Calculated volume per atom and formation energy of crystals of space group Cm

The table lists the volume per atom and formation energy of 9 crystals of space group Cm, calculated with AM05 in SIESTA.

```json
[
  {"crystal": "Bi3P", "volume per atom (Å³)": 30.19, "formation energy (eV/atom)": 0.093},
  {"crystal": "Bi3As", "volume per atom (Å³)": 31.64, "formation energy (eV/atom)": 0.014},
  {"crystal": "GaIn5Sb6", "volume per atom (Å³)": 34.36, "formation energy (eV/atom)": -0.099},
  {"crystal": "Al2In3BAs6", "volume per atom (Å³)": 24.12, "formation energy (eV/atom)": -0.128},
  {"crystal": "GaIn5Sb3As3", "volume per atom (Å³)": 31.03, "formation energy (eV/atom)": -0.152},
  {"crystal": "Al2In3BP6", "volume per atom (Å³)": 21.40, "formation energy (eV/atom)": -0.181},
  {"crystal": "Ga2SbP", "volume per atom (Å³)": 24.60, "formation energy (eV/atom)": -0.193},
  {"crystal": "Al2In3BN6", "volume per atom (Å³)": 12.05, "formation energy (eV/atom)": -0.487},
  {"crystal": "MnCdS2", "volume per atom (Å³)": 22.60, "formation energy (eV/atom)": -0.503}
]
```

A higher formation energy mostly goes with a larger volume per atom in this table. An exception appears when Bi3P is compared with GaIn5Sb6. With a formation energy of 0.093 eV/atom against −0.099 eV/atom, Bi3P has the higher formation energy, while its volume per atom (30.19 Å³) is smaller than that of GaIn5Sb6 (34.36 Å³). The largest volume per atom in the table belongs to GaIn5Sb6, at 34.36 Å³, and the smallest to Al2In3BN6, at 12.05 Å³.